**Elastic constant C44 and density of crystals that contain thallium**

The table lists the elastic constant C44 and density of 16 crystals that contain thallium, calculated with MACE-MPA-0 in MACE 0.3.16.

```
crystal,structure,C44 (GPa),density (g/cm³)
Li2TlCuO2,I4mm,2.06,6.8
Cs4TlCl5,I4,3.79,3.6
Na3TlTe3,Pm-3m,4.91,4.3
Li3TlTe3,Pm-3m,7.70,4.5
Tl3I2Br,P-6m2,8.28,6.0
Al4Ga3Tl,R-3m,8.30,5.7
Na4Tl2SeC,R-3m,10.02,5.0
TlCdSbS,R3m,11.51,6.0
LaTlSeS,R3m,16.02,6.0
DyTlTeSe,R3m,20.32,7.3
ErTlTeSe,R3m,20.41,7.5
LuTl3,Cu3Au type,22.70,12.4
GdTlHg,P6_3/mmc,22.80,11.9
Mn2GaTlNi4,R-3m,43.71,9.5
AlTlNi2,P4/mmm,69.23,10.0
VMn2Tl,Heusler,77.46,9.9
```

The density is highest for LuTl3 (12.4 g/cm³) and lowest for Cs4TlCl5 (3.6 g/cm³). In most cases, the crystal with the higher elastic constant C44 also has the higher density. An exception: the elastic constant C44 of Na4Tl2SeC is higher than that of Li2TlCuO2 (10.02 GPa against 2.06 GPa), but its density is lower (5.0 g/cm³ against 6.8 g/cm³).